**Change in volume per atom and distance to the site's neighbours of point defects in crystals that contain selenium**

This entry gives change in volume per atom and distance to the site's neighbours for 14 point defects in crystals that contain selenium. The values come from MACE-MPA-0+D3(BJ) calculations in MACE 0.3.16.

<table>
<tr><th>crystal</th><th>crystal structure</th><th>defect</th><th>change in volume (%)</th><th>mean distance to neighbours (Å)</th></tr>
<tr><td>Al4TeSe2S</td><td>P3m1</td><td>I-doped, cell of 32 atoms</td><td>1.3</td><td>2.791</td></tr>
<tr><td>In2SeS</td><td>P-6m2</td><td>25% Cd</td><td>0.9</td><td>2.601</td></tr>
<tr><td>Al3Ga5Se8</td><td>P3m1</td><td>16.7% Cd</td><td>0.8</td><td>2.620</td></tr>
<tr><td>WSeS</td><td>P6_3mc</td><td>Sb-doped, cell of 24 atoms</td><td>0.5</td><td>2.746</td></tr>
<tr><td>GaIn3Se3S</td><td>P3m1</td><td>8.33% Sn, −2% biaxial strain in the (0001) plane</td><td>0.2</td><td>2.592</td></tr>
<tr><td>MoSeS</td><td>P-6m2</td><td>As-doped, cell of 36 atoms</td><td>-0.2</td><td>2.539</td></tr>
<tr><td>CdCu2GeSe4</td><td>I-42m</td><td>As-doped, cell of 32 atoms</td><td>-0.3</td><td>2.413</td></tr>
<tr><td>Cd3TeSeS</td><td>Cm</td><td>Sb-doped, cell of 24 atoms</td><td>-0.3</td><td>2.752</td></tr>
<tr><td>Zn6SeS5</td><td>P3m1</td><td>Al-doped, cell of 36 atoms</td><td>-0.3</td><td>2.279</td></tr>
<tr><td>SnSeS</td><td>P-3m1</td><td>12.5% Ta, −0.8% biaxial strain in the (0001) plane</td><td>-0.5</td><td>2.542</td></tr>
<tr><td>BiSbTe2Se</td><td>R3m</td><td>14.3% Ge</td><td>-0.5</td><td>2.997</td></tr>
<tr><td>Ga4In4Se7S</td><td>P3m1</td><td>8.33% Zn</td><td>-0.6</td><td>2.464</td></tr>
<tr><td>CuSeCN</td><td>R3m</td><td>P-doped, cell of 32 atoms</td><td>-1.8</td><td>1.722</td></tr>
<tr><td>GaIn3Te2Se2</td><td>P3m1</td><td>25% I</td><td>-2.5</td><td>3.122</td></tr>
</table>

The largest change in volume per atom is that of I-doped Al4TeSe2S, at 1.3 %. The smallest change in volume per atom is that of GaIn3Te2Se2 with 25% I, at -2.5 %. In this table, change in volume per atom and distance to the site's neighbours show no clear relation. The mean change in volume per atom is 0.1 % over the 9 crystals that contain sulfur. Over the others it is -0.9 %.